## Calculated Grüneisen parameter, isotopically pure lattice thermal conductivity at 300 K and entropy at 298 K of crystals of two elements

This table holds calculated Grüneisen parameter, isotopically pure lattice thermal conductivity at 300 K and entropy at 298 K for 9 crystals of two elements, obtained with PET-OMAD-S in UPET 0.3.1.

<table>
<tr><th>crystal</th><th>Grüneisen parameter at 300 K</th><th>lattice thermal conductivity at 300 K, single isotopes (W/(m K))</th><th>entropy at 298 K (J/(K·mol of atoms))</th></tr>
<tr><td>AlN (R3m)</td><td>0.8</td><td>216.4</td><td>10</td></tr>
<tr><td>Li2S (antifluorite)</td><td>1.3</td><td>12.2</td><td>20</td></tr>
<tr><td>RuP2 (Pnnm)</td><td>1.0</td><td>40.7</td><td>20</td></tr>
<tr><td>CaO (rock salt)</td><td>1.5</td><td>20.5</td><td>21</td></tr>
<tr><td>Si3Sn (R3m)</td><td>0.5</td><td>39.2</td><td>26</td></tr>
<tr><td>BeTe (wurtzite)</td><td>0.7</td><td>141.4</td><td>26</td></tr>
<tr><td>Ga2Ru (Fddd)</td><td>2.0</td><td>6.5</td><td>31</td></tr>
<tr><td>InP (P4_2/mnm)</td><td>0.4</td><td>21.1</td><td>33</td></tr>
<tr><td>CaSe (rock salt)</td><td>1.4</td><td>15.8</td><td>35</td></tr>
</table>

As a tendency, crystals with a higher isotopically pure lattice thermal conductivity at 300 K showed a smaller Grüneisen parameter. One exception was AlN: its isotopically pure lattice thermal conductivity at 300 K was higher than that of InP (216.4 W/(m K) against 21.1 W/(m K)), yet its Grüneisen parameter was larger (0.8 against 0.4). Of all entries, the isotopically pure lattice thermal conductivity at 300 K was highest for AlN (216.4 W/(m K)) and lowest for Ga2Ru (6.5 W/(m K)).